For 7 crystals of space group P-62m that contain hafnium, the table gives formation energy and lattice parameter a. Everything in it was computed with r2SCAN in VASP.

```
crystal    formation energy (eV/atom)  a (Å)
HfRhSn                         -0.592  6.806
HfRhGe                         -0.935  6.569
HfRhSi                         -1.100  6.444
Hf3Ga2Cu4                      -0.363  6.407
ScHf5                          -0.008  5.562
LiHf5                           0.202  5.467
Hf5Ta                           0.086  5.459
```

HfRhSn has the largest lattice parameter a in the table (6.806 Å), and Hf5Ta has the smallest lattice parameter a (5.459 Å). Going up in formation energy, the lattice parameter a mostly goes down: a higher formation energy tends to come with a smaller lattice parameter a. HfRhSn doesn't fit that tendency. Its formation energy is higher than that of HfRhSi (-0.592 eV/atom against -1.100 eV/atom), yet its lattice parameter a is larger (6.806 Å against 6.444 Å). Taking the 3 crystals that contain rhodium as one group, their mean lattice parameter a is 6.606 Å, while the other crystals average 5.724 Å.